The table that follows gathers 12 films with (110) faces together with their work function and density of states near the Fermi level. The values are not measured but calculated, with vdW-DF-cx as implemented in VASP. Before these calculations, I relaxed the structures with a different method, PBEsol.

```
crystal        crystal structure                     film  work function (eV)  DOS within 0.2 eV of the Fermi level (states/eV per atom)
PtGe2(110)                  Pnnm                   12.7 Å               4.431                                                        0.4
ZrAu2(110)                     –  10 Å, Au at the surface               4.501                                                        0.5
AlCo(110)              CsCl type                   12.0 Å               5.010                                                        0.5
W(110)                       bcc                   15.6 Å               4.949                                                        0.6
TiMoSi2(110)              P2_1/m                    9.2 Å               3.858                                                        0.6
FeCo(110)              CsCl type                    9.9 Å               5.010                                                        0.7
ZrCdAu(110)                    –  10 Å, Cd at the surface               4.242                                                        0.9
Ta3Co2Mo(110)               Fmm2                    8.5 Å               4.505                                                        1.1
V3PtRu2(110)                   –  13 Å, Pt at the surface               5.141                                                        1.1
VRu(110)                       –  13 Å, Ru at the surface               4.800                                                        1.4
FeCo2Ni(110)              P4/mmm                    5.2 Å               4.890                                                        1.4
Ta2V(110)                 I4/mmm                   11.2 Å               4.863                                                        1.4
```

The density of states near the Fermi level gives little indication of the work function here. The two do not appear to be related in any clear way. If I take only the 3 crystals that contain vanadium, the mean work function comes to 4.935 eV. The remaining crystals give a mean of 4.600 eV.